Below, 10 point defects in crystals that contain barium are listed together with their defect formation energy, outward shift of the neighbours and maximum shift of a host atom, which were obtained from PBEsol calculations in the unnamed code.

| crystal | crystal structure | defect | defect formation energy (eV) | mean outward shift of neighbours (Å) | max. shift of a host atom (Å) |
|---|---|---|---|---|---|
| Ba4Zr3SnO12 | P4/mmm | Zr vacancy (site 1 of 2), cell of 39 atoms | 16.727 | 0.07 | 0.16 |
| BaSrTi2O6 | R3m | Ti vacancy (site 1 of 2), cell of 39 atoms | 14.995 | 0.11 | 0.18 |
| Ba3MgTaNbO9 | P3m1 | Ba vacancy (site 1 of 3), cell of 29 atoms | 9.333 | 0.03 | 0.09 |
| BaHfSO2 | P4mm | O vacancy, cell of 29 atoms | 6.603 | 0.11 | 0.11 |
| Ba2ZrTiO6 | Fm-3m | O vacancy, cell of 29 atoms | 6.090 | 0.07 | 0.09 |
| BaSr2Ti3O9 | P-3m1 | O vacancy (site 2 of 2), cell of 29 atoms | 5.244 | 0.17 | 0.17 |
| BaIr2O6 | P-31m | Ir vacancy, cell of 26 atoms | 3.689 | 0.33 | 0.42 |
| Ba2LaNbO6 | C2/m | Nb-on-La antisite, cell of 40 atoms | 2.822 | -0.28 | 0.47 |
| BaCuF4 | Cmc2_1 | F vacancy (site 3 of 4), cell of 23 atoms | 2.514 | -0.09 | 0.74 |
| Ba2GaSnP | P2_1/m | Ga vacancy, cell of 29 atoms | 1.038 | -1.94 | 1.94 |

Where the maximum shift of a host atom is larger, the defect formation energy is mostly lower. An exception is found in the Ti vacancy in BaSrTi2O6 and the O vacancy in Ba2ZrTiO6: the maximum shift of a host atom of the Ti vacancy in BaSrTi2O6 is larger (0.18 Å against 0.09 Å), yet its defect formation energy is higher (14.995 eV against 6.090 eV).

The defect energies are calculated for neutral defects, with atoms exchanged with the pure elements.